### Crystals of space group Pmmm that contain sulfur, calculated volume per atom and density

Table lists 12 crystals of space group Pmmm that contain sulfur with volume per atom and density, calculated with PBEsol in VASP. Mean atomic mass is not a calculated result. It follows from the formula.

| crystal | volume per atom (Å³) | density (g/cm³) | mean atomic mass (u) |
|---|---|---|---|
| Ti2NbVS8 | 18.7 | 3.68 | 41.34 |
| Si3SnS8 | 18.8 | 3.38 | 38.29 |
| Si2GeSnS8 | 19.2 | 3.62 | 42.00 |
| Mg2Cd2TeS3 | 20.8 | 4.95 | 62.15 |
| Ge4TeSeS2 | 21.5 | 5.42 | 70.15 |
| CdSnS2 | 21.7 | 5.64 | 73.81 |
| Cd4TeSeS2 | 22.4 | 6.68 | 90.04 |
| Cd2Sn2TeS3 | 23.5 | 6.06 | 85.75 |
| Pb8Se5S3 | 27.4 | 8.12 | 134.29 |
| Pb2TeS | 29.6 | 8.05 | 143.51 |
| Pb6Te3SeS2 | 30.1 | 8.14 | 147.42 |
| Pb8Te7S | 32.4 | 8.26 | 161.43 |

In most rows a higher mean atomic mass goes with a larger volume per atom. Counterexample: mean atomic mass of Ti2NbVS8 is higher than that of Si3SnS8 (41.34 u, 38.29 u), yet the volume per atom of Ti2NbVS8 is smaller (18.7 Å³, 18.8 Å³). The largest volume per atom belongs to Pb8Te7S (32.4 Å³) and the smallest to Ti2NbVS8 (18.7 Å³).